Calculations with PBEsol in the unnamed code gave the volume per atom and density of the 12 crystals of the NiAs type listed here. The mean atomic mass was not a result of the calculations. It followed directly from the formula.

\begin{tabular}{lrrr}
\hline
crystal & volume per atom (Å³) & mean atomic mass (u) & density (g/cm³) \\
\hline
NiO & 8.6 & 37.3 & 7.20 \\
CuO & 9.2 & 39.8 & 7.16 \\
ZrC & 12.7 & 51.6 & 6.75 \\
NiGe & 13.6 & 65.7 & 8.01 \\
MoS & 14.2 & 64.0 & 7.51 \\
CrAs & 15.3 & 63.5 & 6.89 \\
WSe & 15.9 & 131.4 & 13.70 \\
MoSe & 16.4 & 87.5 & 8.88 \\
PdSb & 20.2 & 114.1 & 9.39 \\
BiRh & 20.6 & 155.9 & 12.55 \\
WSb & 21.1 & 152.8 & 12.03 \\
NaI & 32.8 & 74.9 & 3.79 \\
\hline
\end{tabular}

- As a tendency, the mean atomic mass was higher for crystals with a higher density.
- NiO was an exception when compared with NaI. Its density was higher, 7.20 g/cm³ against 3.79 g/cm³, and yet its mean atomic mass was lower, 37.3 u against 74.9 u.
- Although its atoms were heavier, NaI was the less dense of the two because they took up more room, with a volume per atom of 32.8 Å³ against 8.6 Å³ for NiO.
- The calculated density was highest for WSe (13.70 g/cm³) and lowest for NaI (3.79 g/cm³).